**Maximum atomic spin moment and gap between filled and empty levels of point defects in crystals that contain oxygen, calculated**

The table below lists maximum atomic spin moment and gap between filled and empty levels for 11 point defects in crystals that contain oxygen. All values were calculated with r2SCAN in the unnamed plane-wave code. Structures were not relaxed in these runs. They had been relaxed earlier with PBE.

\begin{tabular}{lrrrr}
\hline
crystal & crystal structure & defect & max. spin moment of an atom (μB) & gap between filled and empty levels (eV) \\
\hline
LiCoO2 & R-3m & Sn-doped, +2\% biaxial strain in the (0001) plane, cell of 52 atoms & 0.170 & 0.000 \\
Li2PNO6 & R32 & 12.5\% Pt & 0.817 & 0.000 \\
Zn5CdO6 & P3m1 & Cu-doped, cell of 36 atoms & 0.632 & 0.000 \\
Si2GeO6 & C2 & In-doped, cell of 36 atoms & 0.169 & 0.046 \\
NaTi2BiO6 & C2/m & N-doped, cell of 30 atoms & 0.326 & 0.326 \\
Ti4Bi2O11 & C2/m & Bi vacancy, cell of 33 atoms & 0.593 & 0.635 \\
Ba2CoH6O6 & P2\_1/c & H vacancy (site 3 of 3), cell of 29 atoms & 2.711 & 0.640 \\
BaBe3O4 & P-62c & Be vacancy (3-fold site), cell of 63 atoms & 0.426 & 0.731 \\
MnO & R-3m & O interstitial, +4.5\% biaxial strain in the (0001) plane, cell of 33 atoms & 4.105 & 1.155 \\
YTaO4 & P2/c & 6.25\% N & 0.591 & 1.268 \\
TaNbO5 & P2\_1/m & N-doped, cell of 28 atoms & 0.588 & 1.603 \\
\hline
\end{tabular}

No clear link between the gap between filled and empty levels and the maximum atomic spin moment appears in these results. The maximum atomic spin moment of the O interstitial in MnO is the largest in the set (4.105 μB). The maximum atomic spin moment of In-doped Si2GeO6 is the smallest (0.169 μB).